## Crystals of space group P4/mmm: Fermi velocity, c-axis phonon-limited resistivity at 300 K, electron–phonon coupling constant and c-axis product of resistivity and mean free path

The table lists the Fermi velocity, c-axis phonon-limited resistivity at 300 K, electron–phonon coupling constant and c-axis product of resistivity and mean free path of 11 crystals of space group P4/mmm, calculated with r2SCAN in the unnamed code.

| crystal | mean Fermi velocity (×10⁵ m/s) | c-axis phonon-limited resistivity at 300 K (μΩ cm) | electron–phonon coupling λ | c-axis product of resistivity and mean free path (×10⁻¹⁶ Ω m²) |
|---|---|---|---|---|
| SrCuO2 | 6.9 | 838.94 | 0.15 | 2224.330 |
| Ta3In | 4.0 | 45.21 | 0.34 | 25.510 |
| Ti2AlW | 4.2 | 36.20 | 0.39 | 17.893 |
| NbAu3 | 6.3 | 22.98 | 0.41 | 17.453 |
| Zr2CN | 8.5 | 13.23 | 0.50 | 10.858 |
| NbCo2Rh | 3.5 | 9.84 | 0.21 | 9.563 |
| AlGaNi2 | 7.1 | 8.44 | 0.35 | 7.674 |
| NbRhIr2 | 6.4 | 8.33 | 0.24 | 12.119 |
| MgTaPt2 | 6.7 | 7.44 | 0.28 | 11.190 |
| NbMo3 | 7.4 | 4.74 | 0.26 | 7.986 |
| CdPt | 10.7 | 2.70 | 0.16 | 9.390 |

The largest c-axis product of resistivity and mean free path in the table belongs to SrCuO2 (2224.330 ×10⁻¹⁶ Ω m²), the smallest to AlGaNi2 (7.674 ×10⁻¹⁶ Ω m²). As a rule, a higher c-axis phonon-limited resistivity at 300 K goes with a larger c-axis product of resistivity and mean free path, though not in every case. The tendency fails for Zr2CN and NbRhIr2. Although Zr2CN has the higher c-axis phonon-limited resistivity at 300 K (13.23 μΩ cm against 8.33 μΩ cm), its c-axis product of resistivity and mean free path is smaller (10.858 ×10⁻¹⁶ Ω m² against 12.119 ×10⁻¹⁶ Ω m²).